# Crystals that contain molybdenum: Fermi velocity, formation energy and volume per atom

The table below lists the Fermi velocity, formation energy and volume per atom of 9 crystals that contain molybdenum, calculated with PW91 in SIESTA. It should be kept in mind that the mean atomic mass follows from the formula and is therefore not an outcome of the calculations.

```
crystal,structure,mean atomic mass (u),mean Fermi velocity (×10⁵ m/s),formation energy (eV/atom),volume per atom (Å³)
HfMoCN,P3m1,75.1,3.8,-0.824,11.140
HfMoN,P3m1,96.1,5.5,-0.928,13.898
AlCoMo2,F-43m,69.5,2.0,-0.044,14.199
AlRu2Mo,Heusler,81.3,2.3,-0.313,14.418
AlMo3,Immm,78.7,3.7,-0.095,15.648
PtWMo2,P4/mmm,142.7,5.9,-0.068,15.729
WMo2,Fmmm,125.2,7.1,0.000,15.995
W3Mo,Cmmm,161.9,7.4,0.002,16.091
AgMo,Pmma,101.9,3.7,0.492,16.581
```

The volume per atom and the formation energy tend to increase together: crystals with a larger volume per atom mostly show a higher formation energy. The tendency does not hold for AlMo3 and AlCoMo2. The volume per atom is 15.648 Å³ for AlMo3 and 14.199 Å³ for AlCoMo2, but the formation energy of AlMo3, -0.095 eV/atom, is lower than the -0.044 eV/atom of AlCoMo2. Of the crystals in the table, AgMo has the highest formation energy (0.492 eV/atom) and HfMoN the lowest (-0.928 eV/atom).